**Mean nearest-neighbour distance and Fermi velocity across a set of crystals that contain gallium**

For 7 crystals that contain gallium, we collect here the mean nearest-neighbour distance and Fermi velocity as calculated with PBEsol using GPAW.

```json
[
  {"crystal": "GaP", "structure": "WC type", "mean nearest-neighbour distance (Å)": 2.5897, "mean Fermi velocity (×10⁵ m/s)": 10.7},
  {"crystal": "GaCu", "structure": "CsCl type", "mean nearest-neighbour distance (Å)": 2.6035, "mean Fermi velocity (×10⁵ m/s)": 10.5},
  {"crystal": "GaCuSe2", "structure": "P4/mmm", "mean nearest-neighbour distance (Å)": 2.5923, "mean Fermi velocity (×10⁵ m/s)": 7.6},
  {"crystal": "Ti2AlGa", "structure": "Pmmm", "mean nearest-neighbour distance (Å)": 2.7719, "mean Fermi velocity (×10⁵ m/s)": 3.3},
  {"crystal": "AlGaAu", "structure": "half-Heusler", "mean nearest-neighbour distance (Å)": 2.6118, "mean Fermi velocity (×10⁵ m/s)": 11.6},
  {"crystal": "GaAg", "structure": "CsCl type", "mean nearest-neighbour distance (Å)": 2.7979, "mean Fermi velocity (×10⁵ m/s)": 11.5},
  {"crystal": "GaBSbAs", "structure": "Immm", "mean nearest-neighbour distance (Å)": 2.5215, "mean Fermi velocity (×10⁵ m/s)": 9.4}
]
```

Knowing the Fermi velocity of a crystal here tells us little about its mean nearest-neighbour distance. Of all entries, GaAg shows the largest mean nearest-neighbour distance, 2.7979 Å, and GaBSbAs the smallest, 2.5215 Å.